For 9 crystals that contain zinc, the formation energy, minimum direct gap and mean nearest-neighbour distance given below were obtained from PBE+D3(BJ) calculations performed in CP2K 2026.2.

| crystal | formation energy (eV/atom) | minimum direct gap (eV) | mean nearest-neighbour distance (Å) |
|---|---|---|---|
| ZnCdSeS (R3m) | -0.7103 | 1.12 | 2.42 |
| Zn2SeS (P-4m2) | -0.7533 | 1.56 | 2.37 |
| NaZnAs (P4/nmm) | -0.4466 | 0.62 | 2.71 |
| ZnSnO2 (I4mm) | -1.2366 | 1.25 | 2.12 |
| ZnCdTe2 (I-42d) | -0.3782 | 0.98 | 2.70 |
| MgZn5Te3Se3 (P3m1) | -0.6306 | 0.66 | 2.52 |
| ZnSe (P4/nmm) | -0.5039 | 1.62 | 2.52 |
| MgZn2CdS4 (Cm) | -0.9750 | 1.92 | 2.38 |
| MgZnTe2 (P-4m2) | -0.5699 | 1.59 | 2.70 |

A larger mean nearest-neighbour distance generally goes with a higher formation energy in this set. Comparing NaZnAs with ZnCdTe2 gives a counterexample. The mean nearest-neighbour distance of NaZnAs (2.71 Å) exceeds that of ZnCdTe2 (2.70 Å), while the formation energy of NaZnAs (-0.4466 eV/atom) is lower than that of ZnCdTe2 (-0.3782 eV/atom). The smallest mean nearest-neighbour distance in the table is that of ZnSnO2 (2.12 Å), and the largest mean nearest-neighbour distance is that of NaZnAs (2.71 Å).